**Elemental crystals: density, bulk modulus and mean nearest-neighbour distance**

What follows are the calculated density, bulk modulus and mean nearest-neighbour distance of 10 elemental crystals. The method was WC, and the program was GPAW.

| crystal | density (g/cm³) | bulk modulus (GPa) | mean nearest-neighbour distance (Å) |
|---|---|---|---|
| Ta (bcc) | 16.88 | 207.64 | 2.85 |
| Hf (fcc) | 13.63 | 109.70 | 3.13 |
| Rh (fcc) | 12.45 | 285.78 | 2.69 |
| Ni (fcc) | 9.31 | 227.79 | 2.46 |
| Nb (bcc) | 8.80 | 179.18 | 2.83 |
| Sn (diamond) | 5.67 | 42.18 | 2.83 |
| Ge (diamond) | 5.24 | 68.12 | 2.46 |
| Si (R-3) | 2.61 | 86.66 | 2.36 |
| Si (Ia-3) | 2.58 | 90.93 | 2.34 |
| Si (diamond) | 2.32 | 94.03 | 2.35 |

Crystals with a higher density tend to have a larger mean nearest-neighbour distance as well. The tendency does not hold for Ni and Sn. Of the two, Ni has the higher density, at 9.31 g/cm³ compared with 5.67 g/cm³. But its mean nearest-neighbour distance of 2.46 Å is smaller than the 2.83 Å of Sn. The mean nearest-neighbour distance is largest for Hf (3.13 Å) and smallest for Si (Ia-3) (2.34 Å).